The density and formation energy of crystals of space group Cm that contain arsenic

For this report, the density and formation energy of 9 crystals of space group Cm that contain arsenic were calculated with PET-OMat-S using UPET, and the results are collected in the following table.

```
crystal      density (g/cm³)  formation energy (eV/atom)
Al3AsP2                  2.8                     −0.5743
AlGaIn2AsN3              5.8                     −0.2115
Ga4Sb4As3P5              4.7                      0.0083
Al4SbAsP2                3.2                     −0.4347
Al3Ga2As3P2              3.7                     −0.4597
TaNbSb2As2               8.9                     −0.2780
Ga5InSb3As3              5.2                     −0.1896
AlGa5As2P4               4.1                     −0.4148
Y2In3BAs6                5.1                     −0.3278
```

The density ranges from 2.8 g/cm³ for Al3AsP2, which has the lowest density, up to 8.9 g/cm³ for TaNbSb2As2, which has the highest density. The formation energy and the density appear to be linked, since a higher formation energy generally comes with a higher density in this set. One exception can be seen when comparing Ga4Sb4As3P5 with TaNbSb2As2. Although Ga4Sb4As3P5 has the higher formation energy (0.0083 eV/atom against −0.2780 eV/atom), its density of 4.7 g/cm³ is lower than that of TaNbSb2As2, which is 8.9 g/cm³. The mean density of the other crystals is 6.2 g/cm³, while the 5 that contain phosphorus reach a mean of 3.7 g/cm³.